# The product of resistivity and mean free path, Drude plasma energy and elastic constant C12 of crystals of three elements

For 15 crystals of three elements, the product of resistivity and mean free path, Drude plasma energy and elastic constant C12 were calculated with r2SCAN using the unnamed plane-wave code, and the results are collected in the following table.

```
crystal     structure  resistivity × mean free path (×10⁻¹⁶ Ω m²)  Drude plasma energy (eV)  C12 (GPa)
AlCuRh   half-Heusler                                      10.978                      5.51        145
AlIr2W         P4/mmm                                      13.776                      5.87        125
Al2CoAu       Heusler                                       8.242                      5.99        166
TiMoN            P3m1                                      10.926                      4.99        108
TaVC2           P-3m1                                      10.435                      4.38        112
TaSiC2          P-4m2                                      10.825                      4.65         94
TaRhRu2        P4/mmm                                       5.886                      7.02        235
AlGaRu2       Heusler                                       6.012                      7.27        167
AgRh2Ru          P3m1                                       6.527                      5.82        156
NiCu2Ag        I4/mmm                                       9.401                      5.92        135
HfTa2C3         P-3m1                                      10.937                      6.19        143
NiAgRu2        P4/mmm                                       5.703                      6.43        210
NbCu2Ir        P4/mmm                                       7.339                      5.57        232
TiAl2Rh          P3m1                                      10.036                      3.77         67
Y3CuN           Pm-3m                                      12.906                      2.88         66
```

Crystals with a higher elastic constant C12 tend to have a higher Drude plasma energy as well, although the relation is not strict. The comparison of NbCu2Ir with HfTa2C3 runs against this pattern. Although NbCu2Ir has a higher elastic constant C12 (232 GPa versus 143 GPa), its Drude plasma energy of 5.57 eV is lower than that of HfTa2C3 (6.19 eV). AlCuRh also departs from the tendency. Its elastic constant C12 of 145 GPa is higher than the 125 GPa of AlIr2W, yet its Drude plasma energy, 5.51 eV, is lower than that of AlIr2W, which is 5.87 eV.